### Crystals that contain gold compared by band gaps

These 13 crystals that contain gold are listed with their band gaps, which we calculated with TASK in VASP 6.6.1. Before these calculations, the structures had been relaxed with r2SCAN. The formula alone gives the mean atomic mass. It does not depend on the calculations.

```
crystal	structure	mean atomic mass (u)	band gap (eV)
AlAuS2	I-42d	72.02	2.03
ScAuSi	half-Heusler	90.00	0.62
BaAuO2	C2/m	91.57	1.74
Mg2AlAuTe4	I-42m	97.87	2.35
Au3AsS4	I-42m	99.26	0.00
ScAuGe	half-Heusler	104.85	0.52
Sr2Au2AsP	P-6m2	112.51	0.00
ScAuSn	half-Heusler	120.21	0.35
Au2HgSnTe2S2	Fmm2	129.07	0.19
Ag3Au	P6_3/mmc	130.15	0.00
Ag5Au4	I4/mmm	147.47	0.00
AuSn	NiAs type	157.84	0.00
Au5Sn	R32	183.93	0.00
```

As the mean atomic mass goes up, the band gap mostly goes down. Take Au2HgSnTe2S2 and Au3AsS4: the mean atomic mass is higher for Au2HgSnTe2S2 (129.07 u against 99.26 u), but the band gap is larger (0.19 eV against 0.00 eV).

Compare Mg2AlAuTe4 with ScAuSi as well. The mean atomic mass is higher for Mg2AlAuTe4, 97.87 u against 90.00 u, yet the band gap of Mg2AlAuTe4 is larger: 2.35 eV against 0.62 eV for ScAuSi. Mg2AlAuTe4 and Au3AsS4 have nearly the same mean atomic mass, 97.87 u and 99.26 u, but clearly different band gaps, 2.35 eV and 0.00 eV. The series ScAuSi 0.62 eV, ScAuGe 0.52 eV, ScAuSn 0.35 eV shows the band gap falling at each step down the group.